Change in volume per atom, distance to the site's neighbours and substitution energy across a set of phosphorus-doped crystals

We have now calculated the change in volume per atom, distance to the site's neighbours and substitution energy for 13 phosphorus-doped crystals, using PBE in VASP, and the results are collected in the table.

```
crystal    crystal structure                     defect  change in volume (%)  mean distance to neighbours (Å)  substitution energy (eV)
Si9Ge                    R3m  P-doped, cell of 30 atoms                 -0.85                           2.3558                      0.35
HfSnS4                  Imma  P-doped, cell of 24 atoms                  1.78                           2.6495                      1.89
TaNO                  P2_1/c  P-doped, cell of 24 atoms                  2.84                           2.4475                      7.47
Si3Sn                   P3m1  P-doped, cell of 36 atoms                 -2.25                           2.3556                     -0.23
Ag2Se             P2_12_12_1  P-doped, cell of 24 atoms                 -0.74                           2.5748                      0.98
Hf2S                P6_3/mmc  P-doped, cell of 24 atoms                  0.49                           2.6234                      0.45
NbSiC2                P6_3mc  P-doped, cell of 32 atoms                  2.96                           2.2784                     -0.18
ZrTiN2                  R-3m  P-doped, cell of 28 atoms                  4.10                           2.4136                      3.06
GaAlN2                 P-4m2  P-doped, cell of 32 atoms                  4.29                           2.2257                      2.72
MgZn5O6                 P3m1  P-doped, cell of 36 atoms                  3.18                           2.2830                      4.50
SrNb2PbO6             P4/mmm  P-doped, cell of 30 atoms                  3.91                           2.3514                      3.89
AlN                 wurtzite  P-doped, cell of 36 atoms                  4.14                           2.2115                      3.95
La5YO9                    R3  P-doped, cell of 30 atoms                  4.59                           2.7416                      7.55
```

As a rough rule here, the larger the change in volume per atom, the higher the substitution energy. Compare P-doped GaAlN2 with P-doped TaNO. The change in volume per atom is larger for P-doped GaAlN2 (4.29 % against 2.84 %), but the substitution energy of P-doped GaAlN2 is lower (2.72 eV against 7.47 eV). The defects are neutral, and their energies are for atoms exchanged with the pure elements.